Defect formation energy and maximum shift of a host atom of silicon interstitials in crystals that contain silicon

For 13 silicon interstitials in crystals that contain silicon, the defect formation energy and maximum shift of a host atom were computed at the PBE level with VASP. The results are collected in the table.

| crystal | crystal structure | defect | defect formation energy (eV) | max. shift of a host atom (Å) |
|---|---|---|---|---|
| SiC | P6_3mc | Si interstitial, cell of 33 atoms | 10.01 | 0.198 |
| Si | diamond | Si interstitial, cell of 55 atoms | 3.67 | 0.088 |
| Si3GeSn2 | Imm2 | Si interstitial, cell of 31 atoms | 2.02 | 1.171 |
| Si4Ge3Sn | Pm | Si interstitial, +0.75% biaxial strain in the (100) plane, cell of 33 atoms | 2.88 | 0.069 |
| HfPtSi | half-Heusler | Si interstitial, cell of 25 atoms | 3.31 | 0.292 |
| LaRuSi | P4/nmm | Si interstitial, cell of 25 atoms | 1.44 | 0.523 |
| Zr3Ti2Si3 | P6_3/mcm | Si interstitial, cell of 33 atoms | 0.37 | 0.144 |
| BaSi2 | Pnma | Si interstitial, cell of 25 atoms | 2.25 | 0.718 |
| TiSi | Pnma | Si interstitial, cell of 33 atoms | 5.37 | 0.310 |
| Ni2Si | antifluorite | Si interstitial, cell of 25 atoms | 1.12 | 0.045 |
| ZnSiN2 | P3m1 | Si interstitial, cell of 37 atoms | 3.47 | 1.349 |
| SiGe2Sn | P-4m2 | Si interstitial, cell of 33 atoms | 2.92 | 0.169 |
| Si3Ge3N8 | R3 | Si interstitial, cell of 29 atoms | 6.65 | 0.664 |

Of all entries, the defect formation energy is highest for the Si interstitial in SiC (10.01 eV) and lowest for the Si interstitial in Zr3Ti2Si3 (0.37 eV). Within this set of crystals, the defect formation energy shows no evident dependence on the maximum shift of a host atom. Defect energies are given for neutral defects, with atoms exchanged with the pure elements.